**Calculated mean nearest-neighbour distance, bulk modulus and shear modulus of crystals of space group Cmmm**

The following table gives calculated values of mean nearest-neighbour distance, bulk modulus and shear modulus for 18 crystals of space group Cmmm. The calculations were carried out in MACE 0.3.16 at the MACE-MPA-0 level. No calculation was needed for the mean atomic mass, which is obtained directly from the chemical formula.

| crystal | mean nearest-neighbour distance (Å) | bulk modulus (GPa) | shear modulus (GPa) | mean atomic mass (u) |
|---|---|---|---|---|
| TaNbW4 | 2.7510 | 320.0 | 114.9 | 168.20 |
| SnPb3Se4 | 3.0770 | 44.4 | 21.3 | 132.02 |
| LaNi2Pd3 | 2.6603 | 118.6 | 48.1 | 95.93 |
| Cu3Ir | 2.6137 | 179.0 | 60.1 | 95.71 |
| FeNi2Sn3 | 2.6234 | 110.0 | 59.3 | 88.23 |
| Hf3TiB4 | 2.3624 | 183.2 | 91.6 | 78.32 |
| Ir3WO8 | 2.0014 | 247.5 | 74.9 | 74.04 |
| Fe7Pt | 2.5070 | 200.2 | 79.2 | 73.25 |
| TiTaSi2 | 2.5841 | 165.2 | 64.4 | 71.25 |
| Ni3Ag | 2.6089 | 159.8 | 67.2 | 70.99 |
| RuPbO4 | 2.0227 | 105.7 | 46.5 | 62.04 |
| CaZn3Cu2 | 2.6442 | 65.0 | 33.9 | 60.55 |
| Co2NiCu | 2.4738 | 200.2 | 92.9 | 60.03 |
| Co2IrRuSi8 | 2.3529 | 169.0 | 34.2 | 52.99 |
| TiNbS4 | 2.4036 | 78.8 | 37.8 | 44.84 |
| MoTe2O9 | 1.9255 | 131.7 | 91.1 | 41.26 |
| HfSi2SnO8 | 1.8478 | 232.6 | 129.2 | 40.11 |
| InPO4 | 1.7855 | 192.8 | 102.4 | 34.96 |

The calculated shear modulus reaches its largest value for HfSi2SnO8, namely 129.2 GPa, and its smallest for SnPb3Se4, namely 21.3 GPa. Crystals with a higher bulk modulus tend to have a higher shear modulus as well, although the trend is not strict. One pair that departs from this trend is Cu3Ir and MoTe2O9. Although the bulk modulus of Cu3Ir is higher (179.0 GPa compared with 131.7 GPa), its shear modulus of 60.1 GPa is lower than the 91.1 GPa found for MoTe2O9. Averaged over the 5 crystals that contain oxygen, the shear modulus comes to 88.8 GPa, compared with 61.9 GPa for the others.